Calculated values of the density of states near the Fermi level and outward shift of the neighbours for 10 point defects in crystals that contain magnesium are collected in the table. The calculations used PBE in VASP.

| crystal | crystal structure | defect | DOS within 0.4 eV of the Fermi level (states/eV per atom) | mean outward shift of neighbours (Å) |
|---|---|---|---|---|
| MgPtSb | half-Heusler | Sb-on-Pt antisite, cell of 24 atoms | 0.30 | 0.23 |
| MgCuSn | half-Heusler | Sn vacancy, cell of 23 atoms | 0.37 | 0.12 |
| Li3Mg2 | C2/m | Li-on-Mg antisite, cell of 35 atoms | 0.46 | -0.02 |
| Mg | R-3m | Mg vacancy (site 2 of 2), cell of 26 atoms | 0.46 | -0.03 |
| Mg14SiBi | Amm2 | Mg vacancy (site 1 of 7), cell of 31 atoms | 0.46 | -0.04 |
| Mg5Hg3 | P6_3/mcm | Hg-on-Mg antisite (5-fold site), cell of 32 atoms | 0.32 | -0.04 |
| MgCu2 | cubic Laves | Cu vacancy, cell of 23 atoms | 0.36 | -0.05 |
| MgZn2 | cubic Laves | Zn vacancy, cell of 23 atoms | 0.29 | -0.10 |
| LiMg3Ag4 | Im-3m | Mg vacancy, cell of 31 atoms | 0.30 | -0.10 |
| Mg3Cu3As4 | P-43m | Mg vacancy, cell of 39 atoms | 0.39 | -0.17 |

For these crystals, the outward shift of the neighbours does not follow the density of states near the Fermi level in any clear way. Of all the crystals listed, the Sb-on-Pt antisite in MgPtSb has the largest outward shift of the neighbours (0.23 Å) and the Mg vacancy in Mg3Cu3As4 the smallest (-0.17 Å).